Table 1 gives calculated values of band gaps for 8 crystals of space group P2_1/c. The calculations used GLLB-SC and were run in GPAW. Before these calculations, all structures had been relaxed with PBE. The mean atomic mass is included for reference. It is obtained from the formula rather than computed.

| crystal | band gap (eV) | mean atomic mass (u) |
|---|---|---|
| BaPSe3 | 3.72 | 81.04 |
| HfS2 | 1.88 | 80.87 |
| HfO2 | 6.94 | 70.16 |
| HfTiO4 | 4.17 | 48.39 |
| GeSnO4 | 2.54 | 42.56 |
| ZnP2 | 1.39 | 42.44 |
| CuP2 | 1.52 | 41.83 |
| K2Li3GaO4 | 6.82 | 23.27 |

Of the crystals listed, HfO2 has the largest band gap, at 6.94 eV. The smallest band gap belongs to ZnP2, at 1.39 eV. The mean atomic mass varies without a clear dependence on the band gap. Crystals that contain oxygen number 4 in this table. Their mean band gap is 5.12 eV, compared with 2.13 eV for the others.